The 13 crystals of space group I4mm below are listed with their formation energy and density, computed by LAK in VASP 6.6.1.

| crystal | formation energy (eV/atom) | density (g/cm³) |
|---|---|---|
| TiCu2AgW | 0.325 | 10.14 |
| TiTaCu2Ag | 0.179 | 9.69 |
| MnAlMo | 0.087 | 7.13 |
| CrAlMo | 0.054 | 6.72 |
| AlWMo | -0.094 | 10.70 |
| VAlMo | -0.271 | 6.36 |
| SrPtGe3 | -0.572 | 7.84 |
| SrPtSi3 | -0.581 | 6.56 |
| ZrTi3NbN5 | -1.639 | 6.20 |
| HfTi3NbN5 | -1.669 | 7.65 |
| ZrSnPb2O6 | -2.281 | 8.22 |
| Hf2TiSnPb4O12 | -2.585 | 9.17 |
| ZrTiPb2O6 | -2.740 | 7.66 |

The formation energy is highest for TiCu2AgW and lowest for ZrTiPb2O6, at 0.325 eV/atom and -2.740 eV/atom respectively. No clear relation between formation energy and density appears in this table. The 3 crystals that contain lead have a mean formation energy of -2.535 eV/atom, the remaining ones -0.418 eV/atom.